### A worked example: defect formation energy and outward shift of the neighbours in germanium vacancies in crystals that contain germanium

We calculated the defect formation energy and outward shift of the neighbours of 11 germanium vacancies in crystals that contain germanium with PET-OMAD-S, running the calculations in UPET 0.3.1. The table gathers the results.

| crystal | crystal structure | defect | defect formation energy (eV) | mean outward shift of neighbours (Å) |
|---|---|---|---|---|
| Ge7Sn | I-42m | Ge vacancy (site 3 of 3), cell of 31 atoms | 1.927 | −0.46 |
| SiGe2Sn3 | P3m1 | Ge vacancy (next to 1 Ge and 3 Sn), cell of 23 atoms | 1.329 | −0.43 |
| GeSn | P3m1 | Ge vacancy (site 3 of 4), cell of 31 atoms | 1.546 | −0.42 |
| Si4GeC3 | P-43m | Ge vacancy, cell of 31 atoms | 0.904 | −0.18 |
| Pt4SiGe | Cmmm | Ge vacancy, cell of 23 atoms | 2.296 | −0.09 |
| Ru4Si3Ge | R3 | Ge vacancy, cell of 31 atoms | 2.520 | −0.06 |
| TiSiGe | Fdd2 | Ge vacancy, cell of 35 atoms | 2.212 | −0.03 |
| Hf3Ge2 | P4/mbm | Ge vacancy, cell of 39 atoms | 3.000 | −0.02 |
| W2Ge3 | I4/mmm | Ge vacancy (14-fold site), cell of 24 atoms | 1.883 | −0.01 |
| Ti2GeC | P6_3/mmc | Ge vacancy, cell of 31 atoms | 2.436 | 0.00 |
| Ta6GeSn | Pm-3 | Ge vacancy, cell of 31 atoms | 4.450 | 0.01 |

Of all the crystals listed, the Ge vacancy in Ta6GeSn has the highest defect formation energy and the Ge vacancy in Si4GeC3 the lowest defect formation energy, with 4.450 eV and 0.904 eV. In this table, defect formation energy and outward shift of the neighbours tend to move in the same direction, with a higher defect formation energy in most cases pairing with a larger outward shift of the neighbours. Not every pair follows this rule. The Ge vacancy in Ge7Sn has a higher defect formation energy than the Ge vacancy in Si4GeC3 (1.927 eV against 0.904 eV), yet its outward shift of the neighbours is smaller: −0.46 Å against −0.18 Å. All defects are taken as neutral. Their energies refer to atoms exchanged with the pure elements.